Calculated electron affinity and ionisation energy for films that contain gallium

Below are 11 films that contain gallium with their electron affinity and ionisation energy. Each value was calculated in SIESTA with WC. The crystal structures were relaxed with PBEsol before these calculations.

```
crystal            crystal structure    film  electron affinity (eV)  ionisation energy (eV)
Ga5SbAs4(11-20)                  R3m   4.1 Å                   3.589                     5.1
AlGa2Sb2As(010)                 Imm2   4.2 Å                   3.679                     4.8
GaCuTe2(110)                   I-42d   8.5 Å                   3.752                     4.7
Ga3AlAs4(11-20)                 P3m1   8.0 Å                   3.792                     5.2
GaAlAs2(11-20)                  P3m1   8.0 Å                   3.825                     5.3
GaN(11-20)                  wurtzite  11.1 Å                   3.970                     5.9
GaIn4Sb5(100)                   Imm2   6.8 Å                   4.375                     4.5
GaAs(11-20)                 wurtzite   6.0 Å                   4.427                     5.3
Ga2InN3(100)                  Cmc2_1  14.9 Å                   4.785                     6.0
Al4GaAs2P3(11-20)                R3m   5.9 Å                   5.069                     5.3
Al2Ga2GeO8(001)                 C2/m  15.2 Å                   5.397                     6.8
```

The highest ionisation energy belongs to Al2Ga2GeO8(001) (6.8 eV). The lowest ionisation energy belongs to GaIn4Sb5(100) (4.5 eV). Crystals with a larger electron affinity mostly have a higher ionisation energy as well. There are exceptions. GaIn4Sb5(100) is an exception. Its electron affinity is larger than that of Ga5SbAs4(11-20) (4.375 eV against 3.589 eV). Yet its ionisation energy is lower: 4.5 eV against 5.1 eV.